## How crystals with the rock-salt structure compare: transverse speed of sound, volume per atom and elastic constant C12

Here are 15 crystals with the rock-salt structure with their transverse speed of sound, volume per atom and elastic constant C12. None of these numbers were measured. They come from PBEsol calculations run in VASP 6.6.1.

```
crystal  transverse speed of sound (km/s)  volume per atom (Å³)  C12 (GPa)
ThN                                  2.78                 16.85        107
CoS                                  2.67                 12.13        103
TaB                                  3.59                 11.88         94
LaN                                  3.14                 18.06         84
YN                                   4.65                 14.30         82
ZrB                                  3.84                 14.39         62
PbO                                  1.92                 17.09         61
YO                                   3.73                 13.46         61
GaP                                  2.52                 16.50         56
CuBr                                 1.55                 18.25         55
MgS                                  4.52                 17.35         41
HfGe                                 2.20                 19.31         38
GdP                                  2.90                 22.59         23
SrTe                                 2.10                 36.18         10
TlI                                  1.04                 40.79          4
```

The volume per atom ranges from 11.88 Å³ for TaB up to 40.79 Å³ for TlI. Crystals with a higher elastic constant C12 mostly have a smaller volume per atom. The rule is not strict, though.

ThN and YO go against the trend. The elastic constant C12 is 107 GPa for ThN and 61 GPa for YO. But the volume per atom is 16.85 Å³ for ThN and 13.46 Å³ for YO, so it is larger for ThN. Likewise, compare LaN with GaP. The elastic constant C12 is 84 GPa for LaN and 56 GPa for GaP. The volume per atom is 18.06 Å³ for LaN and 16.50 Å³ for GaP. Here the crystal with the higher elastic constant C12 has the volume per atom that is larger.